Band gap, formation energy and density across crystals that contain sulfur

For 6 crystals that contain sulfur we calculated the band gap, formation energy and density with AM05 in SIESTA, and the table collects those values. Keep in mind that the mean atomic mass comes from the formula, not from the calculations.

| crystal | mean atomic mass (u) | band gap (eV) | formation energy (eV/atom) | density (g/cm³) |
|---|---|---|---|---|
| Tl4MoS4 (P-43m) | 115.75 | 0.0 | −0.290 | 6.8 |
| Pt2SeS (P4/mmm) | 125.30 | 0.0 | 0.108 | 12.4 |
| TaPbS2 (P6_3/mmc) | 113.07 | 0.0 | −0.924 | 8.8 |
| Cd3PbS4 (Amm2) | 84.08 | 0.6 | −0.498 | 5.1 |
| Ag8SeS3 (Pm-3m) | 86.51 | 0.0 | 0.037 | 7.2 |
| Na2TaNbS6 (R3) | 51.22 | 1.4 | −1.096 | 3.8 |

For formation energy, the two ends are Pt2SeS at 0.108 eV/atom and Na2TaNbS6 at −1.096 eV/atom. So formation energy and mean atomic mass tend to rise together, and a higher formation energy generally means a higher mean atomic mass. Not every crystal fits, though. Cd3PbS4 has a formation energy of −0.498 eV/atom against −0.924 eV/atom for TaPbS2, but its mean atomic mass, at 84.08 u, is lower than the 113.07 u of TaPbS2.